# Computed maximum zone-centre phonon frequency without LO shift, elastic constant C33 and Poisson's ratio, crystals that contain aluminium

This table holds the maximum zone-centre phonon frequency without LO shift, elastic constant C33 and Poisson's ratio of 9 crystals that contain aluminium, calculated with PET-OMat-S in UPET.

```
crystal     structure  max. phonon at Γ, no LO shift (cm⁻¹)  C33 (GPa)  Poisson's ratio
Zr4AlN3      P6_3/mmc                                 512.6      293.5           0.2378
GaAlAs2           R3m                                 347.1      130.0           0.2401
Al2Ga2InP5        R3m                                 443.9      154.6           0.2542
ScAlIn2N4         R3m                                 628.6      387.2           0.2635
Al4Ni3Ru       P4/mmm                                 418.1      234.2           0.2751
Al2Co2Cu          R3m                                 356.0      247.8           0.3091
Nb2AlN       P6_3/mmc                                 607.5      302.3           0.3104
Ti3AlRu2       P4/mmm                                 328.7      196.2           0.3132
MnAl9CdMo       P-6m2                                 379.7       81.0           0.4300
```

As a rule in this table, a higher maximum zone-centre phonon frequency without LO shift goes together with a higher elastic constant C33. One pair that does not fit is Al2Ga2InP5 (maximum zone-centre phonon frequency without LO shift 443.9 cm⁻¹, elastic constant C33 154.6 GPa) and Al2Co2Cu (maximum zone-centre phonon frequency without LO shift 356.0 cm⁻¹, elastic constant C33 247.8 GPa). The maximum zone-centre phonon frequency without LO shift of Al2Ga2InP5 is higher, and still its elastic constant C33 is lower.

ScAlIn2N4 has the highest maximum zone-centre phonon frequency without LO shift in the table, 628.6 cm⁻¹, and Ti3AlRu2 has the lowest maximum zone-centre phonon frequency without LO shift, 328.7 cm⁻¹. Averaged over the 3 crystals that contain nitrogen, the maximum zone-centre phonon frequency without LO shift is 582.9 cm⁻¹. For the rest it is 378.9 cm⁻¹.